Elastic constant C12, Young's modulus, elastic constant C44 and elastic constant C11 of crystals of two elements, calculated values

Calculations with r2SCAN+D4 in VASP supply the elastic constant C12, Young's modulus, elastic constant C44 and elastic constant C11 of the 18 crystals of two elements shown below.

```
crystal     structure  C12 (GPa)  Young's modulus (GPa)  C44 (GPa)  C11 (GPa)
Cu2O            Pn-3m        126                   19.2        4.8     146.72
Ga2Au    antifluorite         83                   23.3        7.2     101.40
MgCl2            R-3m         19                   32.9        5.0      76.90
MgTe      zinc blende         33                   36.4       19.3      49.46
CdTe      zinc blende         37                   37.5       19.8      53.03
Bi2Te3           R-3m         18                   43.2       17.6      68.66
BiSe            P-3m1         29                   47.1       19.7      79.93
MgSe      zinc blende         45                   47.7       26.3      64.40
CaTl        CsCl type         31                   50.4       32.1      50.14
CaCd        CsCl type         28                   54.5       33.4      51.49
MgS       zinc blende         55                   57.0       32.4      77.24
GaBi      zinc blende         33                   59.5       29.9      65.57
ZnSe      zinc blende         55                   73.0       37.3      90.76
LaBi        rock salt         14                   75.6       19.4     126.25
GaSb      zinc blende         39                   79.8       39.2      85.19
CdS         rock salt         59                   97.4       35.2     139.43
BeSe      zinc blende         54                  139.1       71.4     136.40
InN       zinc blende        123                  145.7       85.2     179.16
```

Crystals with a higher elastic constant C44 tend, on the whole, to have a higher Young's modulus as well. Compare CaTl and LaBi: the elastic constant C44 is higher for CaTl (32.1 GPa against 19.4 GPa), whereas the Young's modulus of CaTl is lower (50.4 GPa against 75.6 GPa). This does not follow the tendency. The highest elastic constant C44 in the table belongs to InN (85.2 GPa). The lowest is that of Cu2O (4.8 GPa). Down one group of the periodic table, with all other elements unchanged, the elastic constant C44 falls steadily: MgS 32.4 GPa, MgSe 26.3 GPa, MgTe 19.3 GPa.